We calculated the minimum direct gaps of 6 crystals of three elements with r2SCAN+D4 as implemented in the unnamed plane-wave code, and the values are collected in the table. Before the properties were calculated, each structure had been relaxed at the PBE+D3(BJ) level. The mean atomic mass in the table was obtained from the chemical formula and was not a result of the calculations.

```
crystal           minimum direct gap (eV)  mean atomic mass (u)
Al6Se5S (Cm)                        1.876                    49
Ga8Se7S (Cm)                        1.339                    71
GaInSe2 (Pm)                        0.909                    86
LiInBr4 (P3m1)                      0.393                    74
NaInBr4 (P3m1)                      0.246                    76
Bi2Sb4Te9 (C2/m)                    0.216                   137
```

With 1.876 eV, Al6Se5S showed the largest minimum direct gap of all entries. At the other end, the minimum direct gap of Bi2Sb4Te9 was 0.216 eV. Crystals with a higher mean atomic mass generally had a smaller minimum direct gap, although the trend was not strict. Compared with LiInBr4, GaInSe2 had a higher mean atomic mass (86 u against 74 u) but a larger minimum direct gap (0.909 eV against 0.393 eV), contrary to the trend. A mean minimum direct gap of 1.375 eV was found for the 3 crystals that contain selenium, against 0.285 eV for the others.